This table holds calculated formation energy, bulk modulus, product of resistivity and mean free path and maximum zone-centre phonon frequency without LO shift for 13 crystals of three elements. The method was PBEsol, and the program was the unnamed code.

```
crystal	formation energy (eV/atom)	bulk modulus (GPa)	resistivity × mean free path (×10⁻¹⁶ Ω m²)	max. phonon at Γ, no LO shift (cm⁻¹)
Sc2GeS (R-3m)	-1.4284	90	26.168	304
TaAlN2 (P3m1)	-0.9599	214	13.326	677
TiAlIr (I4mm)	-0.7262	177	14.795	373
Ta3MoC2 (P3m1)	-0.5474	274	16.906	673
Y3Zn2Au (P4/mmm)	-0.5358	74	15.280	163
V2AlC (R-3m)	-0.4910	175	10.860	737
TaRuGe (P4/nmm)	-0.3313	202	11.576	273
Hf2AlCu (Heusler)	-0.1922	130	28.950	305
TiCu4Ir (F-43m)	-0.1694	206	11.168	406
Ti2AlCu (P3m1)	-0.0988	118	18.880	323
Ni3CuSn2 (P6/mmm)	-0.0466	133	15.228	282
CuAuSn (R-3m)	-0.0343	102	10.495	200
AlWC2 (P-6m2)	0.1954	248	11.522	722
```

The maximum zone-centre phonon frequency without LO shift is highest for V2AlC and lowest for Y3Zn2Au. Crystals with a higher bulk modulus mostly have a higher maximum zone-centre phonon frequency without LO shift as well. The tendency fails for TaRuGe and Ti2AlCu: bulk modulus 202 GPa against 118 GPa, maximum zone-centre phonon frequency without LO shift 273 cm⁻¹ against 323 cm⁻¹. The crystal with the higher bulk modulus, TaRuGe, has the lower maximum zone-centre phonon frequency without LO shift. The maximum zone-centre phonon frequency without LO shift averages 711 cm⁻¹ among the 3 crystals that contain carbon and 331 cm⁻¹ among the rest.